Table of mean nearest-neighbour distance and surface energy for films that contain indium

The values in the table are computed ones: the mean nearest-neighbour distance and surface energy of 9 films that contain indium, from PET-MAD-S 1.6 runs in UPET.

```
crystal	crystal structure	film	mean nearest-neighbour distance (Å)	surface energy (J/m²)
In4Te3O3(010)	Cm	4.2 Å	2.31	0.3
GaInN2(010)	Cm	5.0 Å	1.94	1.6
InGaZnO4(11-20)	R3m	8.2 Å	1.94	1.3
Sc2InN3(010)	Immm	9.1 Å	2.22	1.2
Ga3In2P5(010)	Cm	8.0 Å	2.38	0.8
GaIn4Sb2P3(11-20)	R3m	6.4 Å	2.55	0.5
GaIn4P5(100)	Imm2	4.1 Å	2.42	0.6
Al2InAs2P(100)	I-4m2	10.1 Å	2.44	0.8
InBAsN(11-20)	R3m	5.2 Å	1.76	0.9
```

If you compare two crystals from the table, the one with the higher surface energy usually has the smaller mean nearest-neighbour distance. The tendency does not hold for Al2InAs2P(100) and In4Te3O3(010). The surface energy of Al2InAs2P(100) is higher, 0.8 J/m² compared with 0.3 J/m², but its mean nearest-neighbour distance, 2.44 Å, is larger than that of In4Te3O3(010), 2.31 Å. For the 3 crystals that contain nitrogen, the surface energy averages 1.2 J/m², compared with 0.7 J/m² for all the others. In the surface energy column the two ends are GaInN2(010) and In4Te3O3(010): GaInN2(010) has the highest surface energy with 1.6 J/m², and In4Te3O3(010) the lowest surface energy with 0.3 J/m².